# Crystals that contain silicon: transverse speed of sound and bulk modulus

The table lists 12 crystals that contain silicon. For each one it gives the transverse speed of sound and bulk modulus. All values were calculated with AM05 in VASP 6.6.1.

| crystal | structure | transverse speed of sound (km/s) | bulk modulus (GPa) |
|---|---|---|---|
| SiO2 | P3_221 | 4.114 | 28.86 |
| Mg2Si | antifluorite | 4.820 | 56.38 |
| SiGe7 | P-43m | 3.176 | 69.26 |
| Si3Ge5 | P-43m | 3.588 | 76.44 |
| Si7Ge | P-43m | 4.707 | 89.71 |
| TiSiO4 | F-43m | 3.720 | 115.93 |
| Sr2SiO4 | I4/mmm | 3.956 | 133.08 |
| LiPd2Si | Heusler | 2.445 | 159.14 |
| NiSi2 | fluorite | 3.328 | 162.52 |
| SiC | zinc blende | 7.584 | 221.35 |
| W2MoSi6 | C222 | 4.329 | 240.92 |
| OsSi | CsCl type | 3.244 | 325.94 |

In this table, transverse speed of sound and bulk modulus show no clear relation. LiPd2Si has the lowest transverse speed of sound of all entries. SiC has the highest transverse speed of sound.